# Calculated volumes per atom of crystals of the CsCl type that contain carbon

For 6 crystals of the CsCl type that contain carbon, we calculated volumes per atom with PBE, using VASP. The results are given in the following table. The mean atomic mass listed in the table is not a calculated result. It follows directly from the chemical formula.

| crystal | volume per atom (Å³) | mean atomic mass (u) |
|---|---|---|
| AlC | 9.8 | 19.50 |
| PtC | 11.1 | 103.55 |
| ZnC | 10.5 | 38.70 |
| ZrC | 12.5 | 51.62 |
| CO | 7.8 | 14.00 |
| BC | 6.4 | 11.41 |

The volume per atom ranges from 6.4 Å³ for BC to 12.5 Å³ for ZrC. The volume per atom and the mean atomic mass tend to rise together: a larger volume per atom usually comes with a higher mean atomic mass. An exception is found in ZrC and PtC. The volume per atom is 12.5 Å³ for ZrC and 11.1 Å³ for PtC, so ZrC has the larger volume per atom, while its mean atomic mass, 51.62 u, is lower than that of PtC, 103.55 u.